# Calculated work function and density of states near the Fermi level of films with (001) faces

For 9 films with (001) faces, the table gives the work function and density of states near the Fermi level as vdW-DF-cx calculations in SIESTA 5.4.2 yield them. All calculations start from structures that PBE had already relaxed.

| crystal | crystal structure | film | work function (eV) | DOS within 0.2 eV of the Fermi level (states/eV per atom) |
|---|---|---|---|---|
| TiAl2(001) | I4_1/amd | 12.2 Å | 4.0 | 0.48 |
| Ga2Co(001) | P4/mmm | 22.8 Å | 4.1 | 0.56 |
| FeCo4(001) | Immm | 6.3 Å | 4.1 | 1.13 |
| ZrTa2C3(001) | Immm | 14.5 Å | 4.1 | 0.30 |
| Co3Cu2(001) | Immm | 19.0 Å | 4.3 | 1.05 |
| NiPd(001) | Pmmn | 16.2 Å | 4.6 | 1.76 |
| IrTe2(001) | Pa-3 | 9.8 Å | 4.6 | 0.53 |
| Co2PtSi6(001) | Immm | 17.3 Å | 4.8 | 0.38 |
| IrRu2(001) | C2/m | 12.5 Å | 5.0 | 1.07 |

The work function ranges from 4.0 eV for TiAl2(001) to 5.0 eV for IrRu2(001). Across the table, the density of states near the Fermi level and the work function appear unrelated.